Calculated values of the densities of states near the Fermi level are reported for 12 crystals that contain tellurium. The unnamed code was used throughout, with r2SCAN+SOC as the method. The atomic positions and cell parameters had been optimized with r2SCAN before these calculations were performed. Unlike the other columns, the mean atomic mass is determined by the composition alone and was not calculated.

```
crystal            DOS within 0.2 eV of the Fermi level (states/eV per atom)  mean atomic mass (u)
Lu8Te (P-62m)                                                           0.84                   170
ScTe (NiAs type)                                                        0.71                    86
Sc5GeTe4 (I4/m)                                                         0.61                    81
Hf5Te4 (I4/m)                                                           0.54                   156
Sb3Te2 (R-3m)                                                           0.54                   124
Ag4TeSe5 (I4/m)                                                         0.49                    95
Pt4GeTe5 (R-3m)                                                         0.47                   149
La4InTe3 (I4/mmm)                                                       0.40                   132
Y5AuTe4 (I4/m)                                                          0.35                   115
In3SbTe2 (Immm)                                                         0.28                   120
Cu3SbTe4 (I-42m)                                                        0.27                   103
Cu2GeTe3 (Imm2)                                                         0.14                    97
```

The lowest density of states near the Fermi level is obtained for Cu2GeTe3, with 0.14 states/eV per atom, and the highest for Lu8Te, with 0.84 states/eV per atom. Within this set, the density of states near the Fermi level and the mean atomic mass appear to be unrelated.